Below are 21 crystals of space group Imm2 with their Young's modulus, mean nearest-neighbour distance and minimum optical phonon frequency. The values were calculated with PET-OMAD-S, using UPET.

| crystal | Young's modulus (GPa) | mean nearest-neighbour distance (Å) | min. optical phonon at Γ (cm⁻¹) |
|---|---|---|---|
| ZrHfNbN3 | 355 | 2.214 | 119.00 |
| Si4SnC5 | 344 | 1.907 | 144.15 |
| Si2GeSn3N8 | 342 | 1.949 | 127.61 |
| TiVW2N2 | 309 | 2.026 | 128.23 |
| Al4GaIn2N7 | 219 | 1.934 | 78.50 |
| TiTa2Al8W | 154 | 2.695 | 74.05 |
| Si9C | 149 | 2.173 | 109.00 |
| Ga2BAs2P | 134 | 2.175 | 76.18 |
| Si9Ge | 124 | 2.355 | 92.49 |
| Si4Ge4SnC | 115 | 2.299 | 60.85 |
| Ga3In2As3N2 | 103 | 2.283 | 43.89 |
| Cu4Au3 | 100 | 2.583 | 49.75 |
| SrTiGa2Pt2 | 97 | 2.639 | 64.76 |
| AlGa4As5 | 93 | 2.453 | 58.58 |
| Ge9Sn | 87 | 2.473 | 49.23 |
| Al3Sb2As | 78 | 2.534 | 64.08 |
| Ga2InAs3 | 78 | 2.480 | 53.34 |
| Al3Ga2Sb4As | 73 | 2.604 | 45.60 |
| Si3Sn7 | 45 | 2.760 | 23.01 |
| Mg3Se2S | 36 | 2.491 | 61.43 |
| NbAs2PI2 | 35 | 2.557 | 27.88 |

There is a tendency for the Young's modulus to be higher in crystals whose minimum optical phonon frequency is higher. Mg3Se2S and Ga3In2As3N2 go against this. The minimum optical phonon frequency of Mg3Se2S is higher (61.43 cm⁻¹ against 43.89 cm⁻¹), but its Young's modulus is lower (36 GPa against 103 GPa). Of the crystals in the table, Si4SnC5 has the highest minimum optical phonon frequency, 144.15 cm⁻¹, and Si3Sn7 the lowest minimum optical phonon frequency, 23.01 cm⁻¹. The mean minimum optical phonon frequency is 104.67 cm⁻¹ for the 3 crystals that contain carbon and 68.76 cm⁻¹ for the remainder.